Below are 12 films that contain bismuth with their band gap, surface energy and ionisation energy, as calculated in GPAW with PBE.

```
crystal           crystal structure    film  band gap (eV)  surface energy (J/m²)  ionisation energy (eV)
Bi4AsTe4I(010)                 C2/m   8.7 Å           0.36                    0.3                   4.911
SrMg2Bi2(11-20)               P-3m1   7.3 Å           0.53                    0.5                   4.148
AlInBiSb(11-20)                 R3m   9.2 Å           0.66                    0.4                   4.500
Al4Bi2SbP(11-20)               P3m1  10.8 Å           0.81                    0.3                   4.611
Bi3SbTe5Se(010)                  Cm   8.6 Å           0.89                    0.3                   4.998
AlGaBiSb(11-20)                 R3m   4.5 Å           1.00                    0.3                   4.748
TlBiSe2(11-20)                 R-3m   8.6 Å           1.16                    0.2                   4.708
AlGaBiAs(11-20)                 R3m   4.3 Å           1.33                    0.3                   4.945
Bi2SO2(101)                  I4/mmm  11.1 Å           1.71                    0.3                   4.808
NbSi2BiO8(100)                I-4m2  10.3 Å           1.75                    0.3                   6.560
BiSI(010)                      Pnma   4.2 Å           1.90                    0.1                   6.349
AlBiO3(11-20)                   R3c  10.8 Å           2.37                    1.1                   5.716
```

There is a rough trend that the band gap is larger where the ionisation energy is higher. Bi4AsTe4I(010) and Al4Bi2SbP(11-20) do not follow this. The ionisation energy of Bi4AsTe4I(010) is higher (4.911 eV versus 4.611 eV), but its band gap of 0.36 eV is smaller than the 0.81 eV of Al4Bi2SbP(11-20). We see this again for Bi3SbTe5Se(010) compared with Bi2SO2(101): the ionisation energy is 4.998 eV for Bi3SbTe5Se(010) and 4.808 eV for Bi2SO2(101), so Bi3SbTe5Se(010) has the higher ionisation energy, but the band gap of Bi3SbTe5Se(010) is smaller at 0.89 eV versus 1.71 eV. Averaged over the 3 crystals that contain oxygen, the ionisation energy is 5.695 eV. For the rest it is 4.880 eV. The highest ionisation energy in the table belongs to NbSi2BiO8(100) (6.560 eV), the lowest ionisation energy to SrMg2Bi2(11-20) (4.148 eV). Compare Bi4AsTe4I(010) and AlGaBiAs(11-20). Their ionisation energies are close, 4.911 eV and 4.945 eV, while their band gaps are clearly apart, 0.36 eV and 1.33 eV.